The elastic constant C13, bulk modulus and density of 6 crystals of space group R3 were computed with PET-OMat-S in UPET 0.3.1. The table collects the results.

| crystal | C13 (GPa) | bulk modulus (GPa) | density (g/cm³) |
|---|---|---|---|
| Ni4Si3Ge | 136 | 162.94 | 6.849 |
| Cr2InBiO6 | 106 | 152.50 | 6.957 |
| Fe8Si6GeSn | 105 | 178.85 | 7.059 |
| Al2RuBiO6 | 92 | 164.23 | 7.092 |
| Li2ZrMoO6 | 65 | 103.18 | 4.485 |
| Ti2MnPbO6 | 59 | 115.04 | 6.227 |

Al2RuBiO6 has the highest density, at 7.092 g/cm³, and Li2ZrMoO6 the lowest, at 4.485 g/cm³. There is a tendency for the bulk modulus to increase with the density. An exception is Cr2InBiO6. Its density is higher than that of Ni4Si3Ge (6.957 g/cm³ against 6.849 g/cm³), but its bulk modulus is lower: 152.50 GPa against 162.94 GPa.

The calculations say nothing about whether each of these crystals can be made. Some are known only on paper.